Below, 14 point defects in crystals that contain bromine are listed together with their distance to the site's neighbours, change in volume per atom and substitution energy. All values were computed in MACE 0.3.16 with MACE-MPA-0+D3(BJ).

```
crystal,crystal structure,defect,mean distance to neighbours (Å),change in volume (%),substitution energy (eV)
Cs3RbI2Br2,R-3m,"Te-doped, cell of 32 atoms",3.76,0.753,2.5
KBr,CsCl type,"Te-doped, cell of 32 atoms",3.45,2.845,3.5
LaBr3,P6_3/m,"Se-doped, cell of 24 atoms",3.44,0.277,1.9
Ba2BrClF2,P4mm,"Se-doped, cell of 24 atoms",3.41,1.320,2.8
Rb2IBr,P4/mmm,"Se-doped, cell of 32 atoms",3.35,0.787,2.0
SbSBr,Pnma,"Te-doped, cell of 24 atoms",2.95,0.449,1.6
Cs2SnI5Br,I4mm,"Nb-doped, cell of 36 atoms",2.75,-1.067,-0.5
Sr2BrN,R-3m,"C-doped, cell of 28 atoms",2.67,1.250,3.3
MgBr2,CdI2 type,"Se-doped, −0.5% biaxial strain in the (0001) plane, cell of 27 atoms",2.56,2.160,2.0
CdHgBr4,P-4m2,"Li-doped, +2% biaxial strain in the (001) plane, cell of 24 atoms",2.55,-0.565,-0.3
CdHgI2Br2,P-4m2,"S-doped, cell of 24 atoms",2.44,-0.615,1.6
Te6Br2O11,Cmcm,"Bi-doped, cell of 38 atoms",2.22,0.833,-0.5
NaLiNb2Br12,Pc,"S-doped, cell of 32 atoms",2.18,-0.421,1.3
Al2Se2BrCl,Pmm2,"O-doped, −1.2% biaxial strain in the (001) plane, cell of 24 atoms",1.76,-0.394,-1.1
```

The distance to the site's neighbours ranges from 1.76 Å for O-doped Al2Se2BrCl to 3.76 Å for Te-doped Cs3RbI2Br2. A higher substitution energy is, for most entries, accompanied by a larger distance to the site's neighbours. One exception concerns C-doped Sr2BrN and Se-doped LaBr3. The substitution energy is higher for C-doped Sr2BrN (3.3 eV) than for Se-doped LaBr3 (1.9 eV), whereas the distance to the site's neighbours is smaller for C-doped Sr2BrN (2.67 Å) than for Se-doped LaBr3 (3.44 Å). S-doped CdHgI2Br2 and Nb-doped Cs2SnI5Br form another such case. With 1.6 eV, S-doped CdHgI2Br2 has a higher substitution energy than Nb-doped Cs2SnI5Br with -0.5 eV, but its distance to the site's neighbours is smaller, at 2.44 Å against 2.75 Å. Defect energies are for neutral defects, with atoms exchanged with the pure elements.